# Surface energy and band gap computed for films that contain strontium

We collect here the surface energy and band gap of 17 films that contain strontium. Each value was computed with r2SCAN using the unnamed plane-wave code.

| crystal | crystal structure | film | surface energy (J/m²) | band gap (eV) |
|---|---|---|---|---|
| SrCu2N2(110) | P2/m | 5.0 Å | 0.22 | 0.0 |
| SrCl2(100) | Pnnm | 13.2 Å | 0.29 | 5.7 |
| SrZrO2(11-20) | R3m | 3.6 Å | 0.49 | 0.0 |
| Sr5TeSe4(100) | I4/m | 14.9 Å | 0.55 | 2.4 |
| SrNiO3(10-10) | P6_3mc | 13.9 Å | 0.72 | 1.6 |
| BaSrO2(11-20) | R-3m | 3.8 Å | 0.73 | 2.3 |
| Sr2VO4(001) | I4/mmm | 6.3 Å | 0.74 | 0.0 |
| Ba2SrS3(100) | Immm | 11.0 Å | 0.80 | 2.1 |
| Sr2Au2AsP(11-20) | P-6m2 | 8.8 Å | 0.82 | 0.7 |
| SrCaZn4P4(010) | C2/m | 6.0 Å | 0.84 | 1.1 |
| SrBiIO2(100) | Cmcm | 11.7 Å | 0.87 | 2.0 |
| BaSrSi4(110) | C222_1 | 6.7 Å | 0.91 | 0.0 |
| Sr3Al2O6(101) | I4/mmm | 3.7 Å | 1.03 | 3.2 |
| SrTiO3(100) | I4/mcm | 11.1 Å | 1.18 | 2.9 |
| Sr2GaSbO6(100) | I4/m | 8.3 Å | 1.37 | 1.7 |
| SrPt2Si(11-20) | P6_222 | 7.2 Å | 1.42 | 0.0 |
| SrHfO3(001) | Pnma | 8.6 Å | 1.46 | 4.1 |

Across the table, the surface energy is highest for SrHfO3(001) and lowest for SrCu2N2(110). The two values are 1.46 J/m² and 0.22 J/m². No systematic trend links the band gap to the surface energy in this set.